### Crystals of space group Cm compared by band gap, density and mean nearest-neighbour distance

The table below lists 11 crystals of space group Cm with their band gap, density and mean nearest-neighbour distance, all calculated with TPSS in VASP 6.6.1.

| crystal | band gap (eV) | density (g/cm³) | mean nearest-neighbour distance (Å) |
|---|---|---|---|
| Y2GaN3 | 1.214 | 5.205 | 2.1110 |
| Ga5As4P | 0.690 | 4.964 | 2.4348 |
| GaIn5As6 | 0.000 | 5.367 | 2.5862 |
| Sc3InO6 | 3.552 | 4.567 | 2.0610 |
| Si3Ge9Sn4 | 0.000 | 4.892 | 2.5051 |
| Mg3CdSe2S2 | 2.384 | 3.307 | 2.5057 |
| In5As4P | 0.000 | 5.242 | 2.6342 |
| Al5As4P | 1.520 | 3.406 | 2.4350 |
| Al2AsN | 1.457 | 3.800 | 2.0497 |
| TaNb2CO2 | 0.000 | 9.934 | 2.2364 |
| GaIn2N3 | 0.000 | 6.553 | 2.0485 |

- The series Al5As4P 1.520 eV, Ga5As4P 0.690 eV, In5As4P 0.000 eV differs in one element only, taken further down the same group each time. The band gap goes down at each step.
- There is a tendency for a higher density to come with a smaller band gap, with some exceptions.
- The trend does not hold for Y2GaN3 and Si3Ge9Sn4. The density is 5.205 g/cm³ for Y2GaN3 and 4.892 g/cm³ for Si3Ge9Sn4, while the band gap is 1.214 eV for Y2GaN3, which is larger than the 0.000 eV of Si3Ge9Sn4.
- Likewise, Sc3InO6 has a higher density than Al5As4P (4.567 g/cm³ vs. 3.406 g/cm³) but a band gap that is larger (3.552 eV vs. 1.520 eV).